We calculate the effective electron mass and band gap of 9 crystals that contain barium with LDA, using PySCF, and collect the results in the table below. All structures come from a prior relaxation with PBEsol. We take the mean atomic mass from the formula, not from the calculations.

| crystal | electron mass (mₑ) | band gap (eV) | mean atomic mass (u) |
|---|---|---|---|
| BaLiBi (P6_3/mmc) | 0.280 | 0.4 | 117.75 |
| BaLiAs (P6_3/mmc) | 0.330 | 0.7 | 73.06 |
| Ba2AlSbO6 (Fm-3m) | 0.223 | 1.2 | 51.94 |
| CsBaI3 (cubic perovskite) | 0.342 | 3.1 | 130.19 |
| BaSrZrSnO6 (Pmmm) | 0.393 | 3.3 | 53.09 |
| BaI2 (Pnma) | 0.629 | 3.5 | 130.38 |
| BaHF (half-Heusler) | 1.584 | 3.6 | 52.45 |
| BaBr2 (Pnma) | 0.298 | 4.3 | 99.05 |
| BaCl2 (Pnma) | 0.864 | 5.1 | 69.41 |

As a rule, where the effective electron mass is larger, the band gap is larger too. Compare BaSrZrSnO6 with BaBr2: BaSrZrSnO6 has the larger effective electron mass, 0.393 mₑ against 0.298 mₑ, while its band gap of 3.3 eV is smaller than the 4.3 eV of BaBr2.